The calculations used LDA as implemented in SIESTA 5.4.2. They were carried out for 16 crystals that contain yttrium. The table gives the resulting effective electron mass and band gap. The geometries come from a prior relaxation with PBE.

```
crystal    structure  electron mass (mₑ)  band gap (eV)
YScAl4N6          Cm                0.40           1.24
Y2GaBN4           Cm                0.34           0.47
Y2ZnSe4        I-42m                0.76           1.42
YAlGaN3         P3m1                0.23           1.67
YScAlN3         I4mm                0.20           0.31
YAlGaN3           Cm                0.65           2.29
Y2GaInO6       P-6m2                0.36           2.04
Y2GaN3          P3m1                0.20           0.54
YAl4N5          Immm                0.44           1.40
YScAl2N4        Pmm2                0.35           0.70
YNbO4           P2/c                1.86           3.31
YAl5N6          P3m1                0.94           2.53
YAgF4           R-3m                0.59           2.19
Y2Sc2GaN5        R3m                0.28           0.33
Y2CdSe4       spinel                0.13           0.47
YScO3           P2/m                1.16           3.39
```

YNbO4 has the largest effective electron mass of the table, 1.86 mₑ. Y2CdSe4 has the smallest, 0.13 mₑ. Where the effective electron mass is larger, the band gap is mostly larger too. YScAl4N6 does not fit this pattern when set beside YAlGaN3 (P3m1). Its effective electron mass is larger, 0.40 mₑ against 0.23 mₑ. Its band gap is smaller, 1.24 eV against 1.67 eV.